The density and band gap given here for 19 crystals that contain titanium were calculated, with PBEsol as the method and ABINIT 10.8.3 as the code.

| crystal | structure | density (g/cm³) | band gap (eV) |
|---|---|---|---|
| LuTiN2 | P4/mmm | 9.4 | 0.000 |
| HfTiVN3 | P3m1 | 9.1 | 0.000 |
| HfTiO4 | P2_12_12 | 7.2 | 2.727 |
| TiAl2Cu | P-6m2 | 4.7 | 0.000 |
| HfTi3N4 | P4/mmm | 7.9 | 0.000 |
| ZrTiSn2O6 | P4/mmm | 6.1 | 1.525 |
| Ti3NbN4 | P4/mmm | 6.3 | 0.000 |
| TiSnSe4 | P222_1 | 4.7 | 0.714 |
| TiGe2SnO6 | Fm-3m | 5.6 | 1.830 |
| Ti5SiB2 | I4/mcm | 4.6 | 0.000 |
| TiAg4S4 | I-42m | 5.3 | 1.207 |
| TiRh | R-3m | 8.4 | 0.000 |
| Y2HfTiO7 | Imma | 6.4 | 2.976 |
| ZrHfTi2O8 | I-4 | 6.5 | 3.240 |
| Hf2TiSiO8 | I-4m2 | 6.9 | 3.817 |
| Ti2SnO6 | C2 | 3.0 | 3.656 |
| TiCu4S4 | I-42m | 4.8 | 1.393 |
| Zr2HfTiO8 | C222 | 5.6 | 3.036 |
| ZrTiO4 | C2/m | 4.4 | 2.742 |

Of all entries, LuTiN2 has the highest density (9.4 g/cm³), while Ti2SnO6 has the lowest (3.0 g/cm³). No clear tendency links the band gap to the density in this table.

With 2.727 eV and 2.742 eV, HfTiO4 and ZrTiO4 are nearly equal in band gap, yet the density is 7.2 g/cm³ for HfTiO4 and 4.4 g/cm³ for ZrTiO4. For the 4 entries that contain nitrogen, the density averages 8.2 g/cm³. The remaining entries average 5.6 g/cm³.